Exercise: electron affinity, minimum direct gap and ionisation energy for a set of films with (110) faces

Consider the following 15 films with (110) faces. Their electron affinity, minimum direct gap and ionisation energy were calculated using VASP at the r2SCAN level, and the results are given in the table.

```
crystal,crystal structure,film,electron affinity (eV),minimum direct gap (eV),ionisation energy (eV)
AlAs(110),zinc blende,10.0 Å,4.5,1.6,5.6
Rb2Se(110),antifluorite,11.5 Å,1.4,2.1,3.4
SiGe(110),Imm2,"6.9 Å, H-capped",3.3,2.2,4.7
Ge(110),Ia-3,"7.4 Å, H-capped",3.8,0.8,4.6
NaH(110),rock salt,10.2 Å,0.9,4.2,4.4
AlN(110),zinc blende,4.7 Å,3.2,2.7,5.3
Ga2GeS(110),I-42d,4.0 Å,3.6,1.8,5.4
GaCuS2(110),I-42d,3.8 Å,3.3,2.7,5.9
GaAs(110),zinc blende,10.0 Å,4.1,1.4,5.2
CuI(110),zinc blende,8.4 Å,2.7,2.1,4.8
SnC(110),zinc blende,"8.9 Å, H-capped",2.6,2.1,4.6
TlPbI3(110),Cmcm,8.7 Å,3.3,2.9,6.2
SrCl2(110),fluorite,7.3 Å,1.2,5.1,6.3
AlSb(110),zinc blende,17.6 Å,4.1,1.5,5.1
InSb(110),zinc blende,4.7 Å,3.7,1.6,5.0
```

Looking down the minimum direct gap column, the values run from 0.8 eV for Ge(110) up to 5.1 eV for SrCl2(110). The minimum direct gap and the electron affinity broadly move in opposite directions: the crystals with a larger minimum direct gap are, for the most part, those with a smaller electron affinity.

This does not hold for every pair. Although the minimum direct gap of TlPbI3(110) (2.9 eV) is larger than that of Rb2Se(110) (2.1 eV), the electron affinity of TlPbI3(110) is larger: 3.3 eV against 1.4 eV. Likewise, GaCuS2(110) has a larger minimum direct gap than SnC(110) (2.7 eV and 2.1 eV respectively), while its electron affinity is larger (3.3 eV and 2.6 eV).